# Mean nearest-neighbour distance and formation energy across a set of crystals of three elements

We have now calculated the mean nearest-neighbour distance and formation energy for 12 crystals of three elements, using MACE-MPA-0 in MACE, and the results are collected in the table. The mean atomic mass is not a calculated result. It follows directly from the formula.

```
crystal	mean nearest-neighbour distance (Å)	formation energy (eV/atom)	mean atomic mass (u)
TaNbW3 (I4mm)	2.77	-0.09	165
Hf3GeO8 (Cmcm)	1.99	-3.18	61
LaYO3 (P3m1)	2.34	-3.60	55
Zr4GaIn (P-6m2)	2.90	-0.33	92
Li2Si2O5 (I4_1/a)	1.68	-2.68	17
NaVS2 (R-3m)	2.55	-1.02	35
Mn3ZnN (Pm-3m)	2.07	-0.29	49
MgZn3O4 (Amm2)	1.97	-1.84	36
Ag3AuSn4 (C2/m)	2.85	-0.04	124
Si3GeO8 (Immm)	1.79	-2.52	24
CrAlMo (I4mm)	2.57	-0.11	58
ScBiO3 (R3m)	2.08	-2.50	60
```

None of the other crystals reaches the formation energy of Ag3AuSn4, which is -0.04 eV/atom, and none goes below that of LaYO3, which is -3.60 eV/atom. As a rough rule here, the higher the formation energy, the larger the mean nearest-neighbour distance. Compare MgZn3O4 with LaYO3. The formation energy is higher for MgZn3O4 (-1.84 eV/atom against -3.60 eV/atom), but the mean nearest-neighbour distance of MgZn3O4 is smaller (1.97 Å against 2.34 Å).